Computed volume per atom and transverse speed of sound for a set of crystals of the CsCl type

We calculate the volume per atom and transverse speed of sound of 14 crystals of the CsCl type with PET-OMat-S, using UPET, and collect the results in the table below.

```
crystal  volume per atom (Å³)  transverse speed of sound (km/s)
CaAg                     25.8                             1.714
YAg                      24.2                             2.035
MgAg                     18.5                             2.182
ScAg                     20.3                             1.918
LuRu                     18.5                             1.890
AlCo                     11.6                             4.067
ErZn                     22.1                             1.936
AlFe                     11.9                             3.672
InNi                     15.6                             2.050
HfCu                     16.9                             1.566
TiRu                     14.6                             3.581
TiOs                     14.8                             3.156
AlPd                     14.6                             2.579
InCo                     15.3                             2.189
```

In general, a higher transverse speed of sound goes with a smaller volume per atom in this table. Compare YAg and HfCu: the transverse speed of sound is 2.035 km/s for YAg and 1.566 km/s for HfCu, while the volume per atom is 24.2 Å³ and 16.9 Å³. So YAg has the higher transverse speed of sound but a larger volume per atom.